This table records the longitudinal speed of sound and basal-plane Drude plasma energy calculated for 14 crystals of three elements. The unnamed code was used with r2SCAN throughout.

| crystal | longitudinal speed of sound (km/s) | basal-plane Drude plasma energy (eV) |
|---|---|---|
| Cu2AgRu (P3m1) | 4.880 | 6.85 |
| Ta2AlCu (P4/mmm) | 4.808 | 5.57 |
| AlCuPt2 (I-4m2) | 4.313 | 5.03 |
| Ta3AlRu2 (P4/mmm) | 4.961 | 4.55 |
| Al2CuPt (P3m1) | 4.747 | 6.20 |
| TiNbB (P3m1) | 6.338 | 3.93 |
| AgPdSn2 (P-3m1) | 3.626 | 7.56 |
| TaW2C3 (P-6m2) | 6.742 | 4.78 |
| Zr2PC (P-3m1) | 6.739 | 3.62 |
| MoSiAs (P4/nmm) | 6.363 | 4.34 |
| TiRuGe (P4/nmm) | 5.433 | 3.41 |
| TaMoN (R3m) | 5.431 | 4.26 |
| Cu2AgRh (P4/mmm) | 4.677 | 5.99 |
| TiAlMo2 (P4/mmm) | 6.255 | 3.21 |

- Where the longitudinal speed of sound was higher, the basal-plane Drude plasma energy was usually lower.
- TaW2C3 and TiRuGe went against this. With a longitudinal speed of sound of 6.742 km/s, TaW2C3 exceeded TiRuGe, at 5.433 km/s, yet the basal-plane Drude plasma energy of TaW2C3 was 4.78 eV and thus higher than the 3.41 eV of TiRuGe.
- Splitting the table into the 3 crystals that contain silver and the rest gave mean basal-plane Drude plasma energies of 6.80 eV and 4.45 eV.
- The calculated basal-plane Drude plasma energy was highest for AgPdSn2 (7.56 eV) and lowest for TiAlMo2 (3.21 eV).
- A pair with nearly equal longitudinal speed of sound was Cu2AgRu, at 4.880 km/s, and Ta3AlRu2, at 4.961 km/s. The basal-plane Drude plasma energy was 6.85 eV for the first and 4.55 eV for the second.